The table lists defect formation energy, outward shift of the neighbours and maximum shift of a host atom for 8 arsenic vacancies. All values were calculated with r2SCAN in VASP 6.6.1.

| crystal | crystal structure | defect | defect formation energy (eV) | mean outward shift of neighbours (Å) | max. shift of a host atom (Å) |
|---|---|---|---|---|---|
| CaAgAs | P-62m | As vacancy (next to 6 Ag and 3 Ca), cell of 26 atoms | 2.55 | -0.116 | 0.154 |
| In4AsPN2 | I-42m | As vacancy, cell of 31 atoms | 1.63 | -0.217 | 0.240 |
| InAs | zinc blende | As vacancy, cell of 31 atoms | 2.33 | -0.265 | 0.265 |
| In2SbAs | P-4m2 | As vacancy, cell of 31 atoms | 2.95 | -0.265 | 0.306 |
| Ga3AlAs4 | P3m1 | As vacancy (site 4 of 4), cell of 31 atoms | 3.52 | -0.117 | 0.315 |
| GaIn4As5 | R3m | As vacancy (site 4 of 5), cell of 29 atoms | 2.79 | -0.302 | 0.547 |
| Al5InAs6 | Cm | As vacancy (site 6 of 6), cell of 23 atoms | 4.26 | -0.114 | 0.689 |
| Al3SbAs2 | P3m1 | As vacancy (site 4 of 4), cell of 35 atoms | 4.20 | -0.378 | 1.099 |

The highest defect formation energy is that of the As vacancy in Al5InAs6, at 4.26 eV. The lowest defect formation energy is that of the As vacancy in In4AsPN2, at 1.63 eV. A higher defect formation energy mostly goes with a larger maximum shift of a host atom in this table. An example that breaks the trend is the As vacancy in CaAgAs, whose defect formation energy of 2.55 eV is higher than the 1.63 eV of the As vacancy in In4AsPN2, but whose maximum shift of a host atom of 0.154 Å is smaller than the 0.240 Å of the As vacancy in In4AsPN2. Crystals that contain aluminium number 3. On average their defect formation energy is 3.99 eV. For the remaining crystals it is 2.45 eV. The As vacancy in Al5InAs6 and the As vacancy in Al3SbAs2 have nearly the same defect formation energy, 4.26 eV and 4.20 eV. Their maximum shift of a host atom differs clearly: 0.689 Å for the As vacancy in Al5InAs6, 1.099 Å for the As vacancy in Al3SbAs2. All defects are neutral. Energies refer to exchange of atoms with the pure elements.